I've put the lattice parameter a and density of 8 crystals of space group I4/mcm that contain oxygen into the table below. The figures come from PET-MAD-S 1.6 calculations run in UPET. The mean atomic mass follows from the formula alone and needs no calculation of this kind.

```
crystal  a (Å)  mean atomic mass (u)  density (g/cm³)
CaTiO3   5.361                  27.2             4.04
SrTiO3   5.519                  36.7             5.12
CaMoO3   5.482                  36.8             5.17
LaAlO3   5.342                  42.8             6.58
SrHfO3   5.740                  62.8             7.64
CaOsO3   5.517                  55.7             7.94
SrTaNO2  5.619                  62.9             8.06
PbTiO3   5.561                  60.6             8.27
```

Broadly, the larger the lattice parameter a, the higher the mean atomic mass, though the rule is not strict. There are exceptions, such as SrTiO3 compared with LaAlO3. The lattice parameter a is larger for SrTiO3, at 5.519 Å rather than 5.342 Å, and yet the mean atomic mass is lower, at 36.7 u rather than 42.8 u. If you take the 3 crystals that contain strontium, their mean lattice parameter a comes to 5.626 Å, against 5.453 Å for the remainder. Although SrTiO3 and CaOsO3 share nearly the same lattice parameter a, 5.519 Å against 5.517 Å, the mean atomic mass of SrTiO3 is 36.7 u and that of CaOsO3 is 55.7 u, a clear difference. The lattice parameter a ranges from 5.342 Å for LaAlO3 up to 5.740 Å for SrHfO3.